Effective electron mass and band gap across a set of crystals of three elements

Each row of the table belongs to one of 6 crystals of three elements and gives effective electron mass and band gap, calculated with WC in FLEUR MaX-R8.1. The crystal structures were relaxed beforehand with another method, PBE. Compared with measurement, band gaps from WC are usually too small.

| crystal | structure | electron mass (mₑ) | band gap (eV) |
|---|---|---|---|
| Cs2IF | P4/mbm | 0.38 | 3.15 |
| Zr3HfO8 | Pmmm | 0.83 | 3.29 |
| Al2TlP3 | I-4m2 | 0.10 | 0.94 |
| Sr4Sb2O | I4/mmm | 0.22 | 0.97 |
| ScInO3 | R3c | 0.39 | 2.65 |
| LiYF4 | R-3m | 0.61 | 6.76 |

A tendency is clear: where the band gap is larger, the effective electron mass is mostly larger too. Against the trend, the effective electron mass of Cs2IF (0.38 mₑ) is smaller than that of ScInO3 (0.39 mₑ), even though the band gap of Cs2IF is larger, 3.15 eV against 2.65 eV. Looking at the effective electron mass alone, the range runs from 0.10 mₑ for Al2TlP3 to 0.83 mₑ for Zr3HfO8.